# Crystals that contain tin: density and volume per atom

For this exercise, 11 crystals that contain tin were calculated with PBE in the unnamed plane-wave code, and the table gives their density and volume per atom. The mean atomic mass is not a result of the calculations. It follows directly from the chemical formula.

```
crystal           mean atomic mass (u)  density (g/cm³)  volume per atom (Å³)
SnTe3 (Fd-3m)                    125.4              3.1                 67.22
Sn5H (P6/mmm)                     99.1              3.6                 45.16
Mg3Sn2N2 (P-3m1)                  48.3              4.6                 17.38
GeSnTe3 (P6/mmm)                 114.8              4.9                 39.18
ZnSnN (P4/mmm)                    66.0              5.4                 20.36
Sn5PbS6 (P4/mmm)                  82.8              5.4                 25.37
SnH (P4/nmm)                      59.9              6.0                 16.49
NbFe3Sn (Pm-3m)                   75.8              6.2                 20.23
TiSn5 (R-3m)                     106.9              6.8                 26.27
Sn2Sb (P6/mmm)                   119.7              7.2                 27.69
CuSn4 (I4/m)                     107.7              7.3                 24.60
```

In this set, no crystal has a volume per atom above that of SnTe3 (67.22 Å³), and none has one below that of SnH (16.49 Å³). On the whole, a larger volume per atom goes with a higher mean atomic mass in this table. Check Sn5H and Sn2Sb for yourself. Sn5H has the larger volume per atom (45.16 Å³, against 27.69 Å³ for Sn2Sb), yet its mean atomic mass (99.1 u) is lower than that of Sn2Sb (119.7 u).